This table lists the net spin moments per atom of 6 crystals of space group P-6m2, as calculated with HSEsol in the unnamed code. All calculations start from structures relaxed with PBEsol. The mean atomic mass is not a calculated result but follows from the formula.

| crystal | net moment per atom (μB) | mean atomic mass (u) |
|---|---|---|
| VTl2CS | 0.20 | 101 |
| GdYN2 | 1.75 | 69 |
| VIn2CS | 0.21 | 65 |
| TiMo3C4 | 0.13 | 48 |
| MnMoN2 | 0.00 | 45 |
| MgCuO2 | 0.25 | 30 |

Across the table, knowing the mean atomic mass of a crystal says little about its net spin moment per atom. With 1.75 μB, GdYN2 has the largest net spin moment per atom listed, while MnMoN2 has the smallest at 0.00 μB.